**Crystals that contain sodium: calculated density of states near the Fermi level and formation energy**

The following table gives calculated values of density of states near the Fermi level and formation energy for 9 crystals that contain sodium. The calculations were carried out in GPAW at the PBE level. The mean atomic mass in the table is not a result of the calculations but follows directly from the chemical formula.

| crystal | DOS within 0.2 eV of the Fermi level (states/eV per atom) | mean atomic mass (u) | formation energy (eV/atom) |
|---|---|---|---|
| Na2CuO2 (Immm) | 0.14 | 28.30 | -1.0285 |
| Na2Au2GePb (Cm) | 0.28 | 119.96 | -0.2885 |
| NaAlCuS3 (Imm2) | 0.30 | 34.95 | -0.4713 |
| NaZnSn (P6_3/mmc) | 0.32 | 69.03 | -0.0984 |
| NaInCuS3 (Imm2) | 0.42 | 49.59 | -0.3829 |
| NaGaCuS3 (Imm2) | 0.44 | 42.07 | -0.3117 |
| NaIn2 (P6/mmm) | 0.47 | 84.21 | -0.1306 |
| NaLiMn2S4 (Pm) | 0.54 | 33.51 | -0.6465 |
| Na2WCl2F4 (P4/mmm) | 0.87 | 41.86 | -1.7000 |

Sorting the crystals by formation energy does not bring their density of states near the Fermi level into any recognizable order. When one element is exchanged for the next one down its group, as in NaAlCuS3 0.30 states/eV per atom, NaGaCuS3 0.44 states/eV per atom, NaInCuS3 0.42 states/eV per atom, the density of states near the Fermi level neither rises nor falls consistently.